The table below lists the Young's modulus, maximum zone-centre phonon frequency without LO shift and density of 9 crystals that contain titanium, calculated with PET-OMAD-S in UPET. Unlike the other columns, the mean atomic mass is not obtained from the calculations but from the composition.

| crystal | mean atomic mass (u) | Young's modulus (GPa) | max. phonon at Γ, no LO shift (cm⁻¹) | density (g/cm³) |
|---|---|---|---|---|
| TiMoCN (P3m1) | 42.5 | 394.63 | 726.0 | 7.05 |
| TiTa2MoC2 (P3m1) | 88.3 | 231.06 | 677.1 | 11.28 |
| Ti7NbN8 (C2/m) | 33.8 | 395.42 | 621.0 | 5.94 |
| TiVSi4 (Amm2) | 35.2 | 225.47 | 470.3 | 4.38 |
| ZrTi2TaSi4 (Cmmm) | 60.0 | 117.52 | 377.9 | 6.48 |
| Ti2ZnCuSi4 (P-4m2) | 42.1 | 204.60 | 377.4 | 5.16 |
| Ti3SiGe2 (P6_3/mmc) | 52.8 | 124.07 | 377.2 | 5.25 |
| Ti2SiGe (P2/m) | 49.1 | 108.57 | 358.2 | 5.51 |
| Ti3Al6CuPt2 (Imm2) | 63.3 | 158.62 | 349.0 | 7.09 |

A higher Young's modulus generally goes together with a higher maximum zone-centre phonon frequency without LO shift in this table. Ti3Al6CuPt2 and ZrTi2TaSi4 run against this tendency. Ti3Al6CuPt2 has the higher Young's modulus of the two (158.62 GPa against 117.52 GPa), yet its maximum zone-centre phonon frequency without LO shift is lower (349.0 cm⁻¹ against 377.9 cm⁻¹). The 5 crystals that contain silicon have a mean maximum zone-centre phonon frequency without LO shift of 392.2 cm⁻¹, the remaining ones a mean of 593.3 cm⁻¹.